For 15 crystals that contain chlorine, the table gives maximum atomic spin moments as calculated with PBE in VASP. All structures come from an earlier relaxation with PBEsol, a different method. The column of mean atomic mass follows from the formula alone.

```
crystal            mean atomic mass (u)  max. spin moment of an atom (μB)
NaTiNCl (R3m)                     30.08                               0.8
CaTiCl5 (C2/c)                    37.88                               0.9
CaVCl5 (C2/c)                     38.32                               1.8
CaCrCl5 (C2/c)                    38.47                               2.8
CaNiCl5 (C2/c)                    39.43                               0.2
CaCoCl5 (C2/c)                    39.47                               0.6
TiCl2 (fluorite)                  39.59                               1.7
FeCuCl4 (Cmmm)                    43.53                               3.6
K2ReCl6 (Fm-3m)                   53.01                               2.3
RbKCu2Br3Cl3 (Cm)                 59.77                               0.4
MnGaSe2Cl (P2/m)                  63.61                               4.3
Cs2CrCl4 (I4/mmm)                 65.66                               3.6
Cs2FeCl4 (I4/mmm)                 66.21                               3.5
Cs2CuCl4 (I4/mmm)                 67.31                               0.3
Cs2Cu2Br3Cl3 (Cm)                 73.90                               0.5
```

The maximum atomic spin moment is largest for MnGaSe2Cl (4.3 μB) and smallest for CaNiCl5 (0.2 μB). In this table the maximum atomic spin moment and the mean atomic mass show no clear relation.